Listed here are the gap between filled and empty levels and maximum atomic spin moment of 9 point defects in crystals that contain oxygen, each value calculated with DD-RSH-CAM in VASP. The structures used here were relaxed beforehand with r2SCAN.

| crystal | crystal structure | defect | gap between filled and empty levels (eV) | max. spin moment of an atom (μB) |
|---|---|---|---|---|
| LiNbO3 | R3c | 7.14% Te | 1.78 | 0.247 |
| Mg2SiO4 | Cmc2_1 | B-doped, cell of 42 atoms | 5.82 | 0.684 |
| Ga4CdO7 | C2/c | Hg-doped, cell of 24 atoms | 3.70 | 0.704 |
| In2CdO4 | spinel | 6.25% Mg | 1.34 | 0.153 |
| MgO | rock salt | As-doped, cell of 54 atoms | 2.19 | 0.398 |
| Al2O3 | R-3c | Au-doped, cell of 40 atoms | 5.03 | 0.954 |
| LiTaO3 | R3c | Al-doped, cell of 40 atoms | 2.41 | 0.582 |
| HfO2 | P2_1/c | Na-doped, cell of 24 atoms | 3.64 | 0.770 |
| V2O5 | Pmmn | Ru-doped, cell of 28 atoms | 3.39 | 0.497 |

The maximum atomic spin moment tends to grow with the gap between filled and empty levels, with some exceptions. One deviation concerns B-doped Mg2SiO4 and Na-doped HfO2: with 5.82 eV against 3.64 eV, B-doped Mg2SiO4 has the larger gap between filled and empty levels, yet its maximum atomic spin moment, 0.684 μB, is smaller than the 0.770 μB of Na-doped HfO2. No crystal here has a gap between filled and empty levels above that of B-doped Mg2SiO4 (5.82 eV) or below that of In2CdO4 with 6.25% Mg (1.34 eV).